This memo reports the band gap, electron affinity and ionisation energy of 10 sheets that contain chlorine. All values were calculated with PBEsol using GPAW.

```
crystal      band gap (eV)  electron affinity (eV)  ionisation energy (eV)
CuBiCl4              0.755                    4.23                   4.985
MgCdI3Cl             2.115                    4.04                   6.160
CoNi2Cl6             0.271                    5.91                   6.185
SnCl2                2.208                    4.39                   6.597
CdBiClO2             3.180                    3.67                   6.850
Mg2Zn2Br7Cl          3.667                    3.50                   7.170
HgGeCl6              2.481                    4.97                   7.456
CaHgCl4              2.759                    4.90                   7.660
ZnPbCl6              1.799                    6.13                   7.931
CaCdCl4              4.118                    3.88                   7.996
```

Of the crystals in the table, ZnPbCl6 has the largest electron affinity, at 6.13 eV, and Mg2Zn2Br7Cl has the smallest, at 3.50 eV. In general, crystals with a larger band gap have a smaller electron affinity, although the relation is not strict.

This does not hold for HgGeCl6 and CuBiCl4. The band gap is 2.481 eV for HgGeCl6 and 0.755 eV for CuBiCl4, whereas the electron affinity is 4.97 eV for HgGeCl6 and 4.23 eV for CuBiCl4, so that the electron affinity of HgGeCl6 is larger. The comparison of CaHgCl4 with MgCdI3Cl also runs counter to the tendency, since CaHgCl4 has a larger band gap than MgCdI3Cl, 2.759 eV against 2.115 eV, but its electron affinity of 4.90 eV is larger than the 4.04 eV found for MgCdI3Cl.